Crystals of space group Ibam: band gaps

Given below are band gaps of 11 crystals of space group Ibam, as calculated with PBE using VASP. The mean atomic mass is given by the chemical formula alone and was not calculated.

| crystal | mean atomic mass (u) | band gap (eV) |
|---|---|---|
| ZnSn2N2 | 66 | 0.0 |
| AlGa3N2 | 44 | 0.0 |
| SnBi2Sb2 | 156 | 0.0 |
| BP | 21 | 0.0 |
| Zr | 91 | 0.0 |
| BeTe2 | 88 | 0.2 |
| In2CdO2 | 75 | 0.3 |
| BeSe2 | 56 | 0.7 |
| ZnSe2 | 74 | 0.8 |
| Rb3YP2 | 68 | 1.0 |
| SiS2 | 31 | 3.1 |

No consistent trend links the band gap to the mean atomic mass across these crystals.